**Calculated mean nearest-neighbour distance and refractive index of crystals of two elements**

For each of the 16 crystals of two elements below, the mean nearest-neighbour distance and refractive index were calculated with r2SCAN, using the unnamed code.

```
crystal  structure  mean nearest-neighbour distance (Å)  long-wavelength refractive index
La2S3        P-3m1                                 2.88                              2.49
PbCl2         Pnma                                 2.85                              2.13
CdS       wurtzite                                 2.54                              2.32
SiSe2       P3_221                                 2.30                              2.59
SiS2        P3_221                                 2.14                              2.32
In2O3         R-3c                                 2.13                              2.11
MgO      rock salt                                 2.10                              1.73
ZrO2      P4_2/nmc                                 2.07                              2.25
HfO2        Pca2_1                                 2.06                              2.17
HfO2      P4_2/nmc                                 2.06                              2.17
HgO         P3_221                                 2.03                              2.32
MgF2        rutile                                 1.98                              1.40
Al4C3         R-3m                                 1.96                              2.69
SnO2        P3_221                                 1.95                              1.86
SiC         P6_3mc                                 1.88                              2.57
SiO2        rutile                                 1.76                              1.80
```

Al4C3 has the highest refractive index in the table, at 2.69, while MgF2 has the lowest, at 1.40. No clear trend links the mean nearest-neighbour distance to the refractive index among these crystals. A similar refractive index does not guarantee a similar mean nearest-neighbour distance: PbCl2 and In2O3 have a refractive index of 2.13 and 2.11, but a mean nearest-neighbour distance of 2.85 Å and 2.13 Å.